# Computed change in volume per atom, distance to the site's neighbours and density of states near the Fermi level of selected point defects in crystals that contain hafnium

The following table summarises the change in volume per atom, distance to the site's neighbours and density of states near the Fermi level of 12 point defects in crystals that contain hafnium, each calculated with r2SCAN as implemented in VASP 6.6.1.

```
crystal    crystal structure                      defect  change in volume (%)  mean distance to neighbours (Å)  DOS within 0.4 eV of the Fermi level (states/eV per atom)
HfTi7Si8                  Pm  Nb-doped, cell of 32 atoms                   0.2                           2.6477                                                       0.36
Zr3HfCN3                P3m1                     16.7% O                   0.2                           2.4694                                                       0.24
HfCrFe2               P4/mmm                      25% Zr                   0.4                           2.8058                                                       1.01
Hf5Si3              P6_3/mcm                      10% Zr                   0.5                           3.1857                                                       0.45
HfTiCN                  P4mm                      25% Zr                   0.7                           2.2559                                                       0.25
Hf4Ni7Ge6              Im-3m                    7.14% Pd                   1.1                           2.5577                                                       0.71
Sr2HfRuO6               C2/m                     16.7% N                   1.4                           2.0146                                                       0.15
Zr5HfN6                P-6m2                     16.7% C                   1.4                           2.2881                                                       0.25
Hf2SiC                  Imm2   O-doped, cell of 32 atoms                   1.7                           2.1470                                                       0.55
Sr2HfCrO6              Fm-3m  Sb-doped, cell of 40 atoms                   2.3                           1.9450                                                       0.23
HfNbCN                   R3m  Cl-doped, cell of 28 atoms                   3.6                           2.5465                                                       0.36
HfTi2CN2                Imm2  Pb-doped, cell of 30 atoms                   4.1                           2.3650                                                       0.34
```

- Of all entries, HfCrFe2 with 25% Zr shows the highest density of states near the Fermi level, at 1.01 states/eV per atom, while Sr2HfRuO6 with 16.7% N shows the lowest density of states near the Fermi level, at 0.15 states/eV per atom.
- In most cases, a higher density of states near the Fermi level goes together with a larger distance to the site's neighbours.
- O-doped Hf2SiC is an exception to this trend: its density of states near the Fermi level is higher than that of Zr3HfCN3 with 16.7% O (0.55 states/eV per atom against 0.24 states/eV per atom), yet its distance to the site's neighbours is smaller (2.1470 Å against 2.4694 Å).